### Calculated basal-plane product of resistivity and mean free path, formation energy, maximum zone-centre phonon frequency without LO shift and basal-plane Drude plasma energy of crystals of space group P4mm

Here are 6 crystals of space group P4mm, each with its basal-plane product of resistivity and mean free path, formation energy, maximum zone-centre phonon frequency without LO shift and basal-plane Drude plasma energy as calculated using PBEsol in VASP.

```
crystal    basal-plane product of resistivity and mean free path (×10⁻¹⁶ Ω m²)  formation energy (eV/atom)  max. phonon at Γ, no LO shift (cm⁻¹)  basal-plane Drude plasma energy (eV)
Al3CoNiPt                                                                 11.8                       −0.74                                366.92                                  5.07
Nb2CuRu                                                                   11.5                       −0.02                                237.17                                  4.48
TiCoCu2                                                                   11.2                       −0.12                                293.78                                  4.05
TiAlCoIr                                                                  13.0                       −0.74                                417.29                                  3.39
NiRuSi2                                                                   21.3                       −0.56                                411.99                                  2.87
TaAl3Rh2                                                                  23.5                       −0.67                                387.98                                  2.73
```

The formation energy and the maximum zone-centre phonon frequency without LO shift pull in opposite directions for most of these crystals, a higher formation energy generally coming with a lower maximum zone-centre phonon frequency without LO shift. The comparison of NiRuSi2 with Al3CoNiPt goes against the trend. With −0.56 eV/atom to −0.74 eV/atom, NiRuSi2 has the higher formation energy, but with 411.99 cm⁻¹ to 366.92 cm⁻¹, its maximum zone-centre phonon frequency without LO shift is the higher of the two.